Using VASP with r2SCAN, we computed the maximum shift of a host atom and gap between filled and empty levels of 14 point defects in crystals that contain selenium, and the table reports the results.

```
crystal,crystal structure,defect,max. shift of a host atom (Å),gap between filled and empty levels (eV)
MgPb2Se2S,P-3m1,"Pb-on-Mg antisite, cell of 24 atoms",0.2,0.51
Mg4CdSe5,R3m,"Se vacancy (site 1 of 5), cell of 29 atoms",0.9,2.12
Zn3SeS2,C222_1,"Se-on-S antisite (site 2 of 2), cell of 24 atoms",0.1,2.37
Ge7Te6Se,R3,"Ge vacancy (site 3 of 3), cell of 27 atoms",0.3,0.00
MgZn5Se6,Pmm2,"Zn vacancy (site 2 of 3), cell of 23 atoms",0.2,0.00
BaSe3,P-42_1m,"Se interstitial, cell of 33 atoms",0.6,0.90
Mg2BeSeS2,P3m1,"Se-on-S antisite (next to 3 Be and 1 Mg), cell of 24 atoms",0.1,3.06
SnSe,rock salt,"Sn vacancy, cell of 31 atoms",0.1,0.00
Zr2Sn2Se3S5,Cm,"Se-on-Sn antisite (next to 4 S and 2 Se), cell of 24 atoms",0.1,0.34
MgSe,wurtzite,"Se interstitial, cell of 37 atoms",1.3,2.64
CdPbTeSe,R3m,"Te vacancy, cell of 27 atoms",0.5,0.22
Cd3Hg3Se4S2,P3m1,"Hg vacancy (site 2 of 3), cell of 35 atoms",0.3,0.00
Sb4Te3Se3,–,"Sb vacancy (site 2 of 4), sheet, cell of 19 atoms",2.3,0.00
Zn2SeS,R3m,"Se vacancy (site 1 of 2), cell of 31 atoms",0.7,1.86
```

For these crystals, knowing the maximum shift of a host atom says little about the gap between filled and empty levels. Averaged over the 3 crystals that contain tellurium, the maximum shift of a host atom is 1.0 Å. For the remaining crystals, the average is 0.4 Å.